All values of formation energy and band gap in this table come from r2SCAN calculations performed with GPAW on 7 crystals that contain rubidium.

```
crystal             formation energy (eV/atom)  band gap (eV)
Rb2SnAs2 (Ibam)                          -0.55          1.184
RbIn6Au4 (P-6m2)                         -0.34          0.000
Rb2Li2SeS (P2_1/m)                       -1.39          3.137
RbSrCl3 (P4/mbm)                         -2.59          5.625
Rb3Bi (P6_3/mmc)                         -0.39          0.000
CsRb3Au4 (Im-3m)                         -0.33          0.550
Rb2KInF6 (Fm-3m)                         -2.97          6.242
```

In most cases, a higher formation energy goes together with a smaller band gap. An exception is CsRb3Au4: its formation energy (-0.33 eV/atom) is higher than that of Rb3Bi (-0.39 eV/atom), yet its band gap, 0.550 eV, is larger than that of Rb3Bi (0.000 eV). With -0.33 eV/atom, CsRb3Au4 shows the highest formation energy in the table, while the lowest formation energy, -2.97 eV/atom, belongs to Rb2KInF6.